Calculations with the unnamed code at the PBEsol level yielded the maximum atomic spin moment, maximum gap near the Fermi level and distance to the site's neighbours reported below for 13 point defects in crystals that contain oxygen.

| crystal | crystal structure | defect | max. spin moment of an atom (μB) | max. gap near the Fermi level (eV) | mean distance to neighbours (Å) |
|---|---|---|---|---|---|
| CaO | rock salt | 3.7% Ge | 0.793 | 1.473 | 2.64 |
| Y2TaNbO8 | C2 | Br-doped, cell of 24 atoms | 0.270 | 3.011 | 2.60 |
| HfGeO4 | P6_3mc | As-doped, cell of 36 atoms | 0.325 | 2.050 | 2.53 |
| Al3GaO6 | Cm | P-doped, cell of 30 atoms | 0.273 | 2.320 | 2.31 |
| MgO2 | Pa-3 | Na-doped, cell of 48 atoms | 0.053 | 3.791 | 2.26 |
| In2O3 | R-3c | 6.25% Li | 0.183 | 1.300 | 2.24 |
| Sr2Ti3O8 | C2/m | In-doped, cell of 26 atoms | 0.134 | 2.836 | 2.17 |
| ZrGeO4 | P4/nbm | Bi-doped, cell of 24 atoms | 0.122 | 2.151 | 2.10 |
| La2TiBiO6 | R3 | Zr-doped, cell of 40 atoms | 0.107 | 1.562 | 2.03 |
| TiNiO3 | R-3 | Nb-doped, cell of 40 atoms | 1.470 | 0.746 | 2.00 |
| Ta2O5 | C2/c | 12.5% Ir | 0.804 | 1.501 | 1.95 |
| MnNiHO3 | Cmc2_1 | Al-doped, cell of 24 atoms | 3.200 | 0.751 | 1.87 |
| CaTiGeO5 | C2/c | Ga-doped, cell of 32 atoms | 0.155 | 2.772 | 1.83 |

The largest maximum atomic spin moment in the table is found for Al-doped MnNiHO3, at 3.200 μB, and the smallest for Na-doped MgO2, at 0.053 μB. Across the table, the maximum gap near the Fermi level generally runs opposite to the maximum atomic spin moment: where the maximum atomic spin moment is larger, the maximum gap near the Fermi level is usually smaller. For Br-doped Y2TaNbO8 and Zr-doped La2TiBiO6 the tendency does not hold. With 0.270 μB, the maximum atomic spin moment of Br-doped Y2TaNbO8 is larger than the 0.107 μB of Zr-doped La2TiBiO6, yet its maximum gap near the Fermi level, 3.011 eV, is larger than 1.562 eV.